The following 7 sheets that contain chromium were calculated with HSE06 in VASP, and the table gives their ionisation energy and maximum atomic spin moment. Geometry relaxation had been carried out with PBE and was not repeated here.

| crystal | ionisation energy (eV) | max. spin moment of an atom (μB) |
|---|---|---|
| CrSiTeS2 | 5.948 | 3.230 |
| CrI2 | 6.102 | 3.849 |
| CrMoGe2Se6 | 6.197 | 3.309 |
| CrI3 | 6.464 | 3.284 |
| CrSiS3 | 6.733 | 3.124 |
| CrBr3 | 7.625 | 3.121 |
| Mn2CrO6 | 9.251 | 3.096 |

At the upper end of the ionisation energy range is Mn2CrO6 with 9.251 eV. At the lower end is CrSiTeS2 with 5.948 eV. The ionisation energy and the maximum atomic spin moment broadly move in opposite directions: a higher ionisation energy usually comes with a smaller maximum atomic spin moment. The tendency does not hold for CrMoGe2Se6 compared with CrSiTeS2. With a higher ionisation energy (6.197 eV, against 5.948 eV for CrSiTeS2), CrMoGe2Se6 has a larger maximum atomic spin moment, 3.309 μB against 3.230 μB.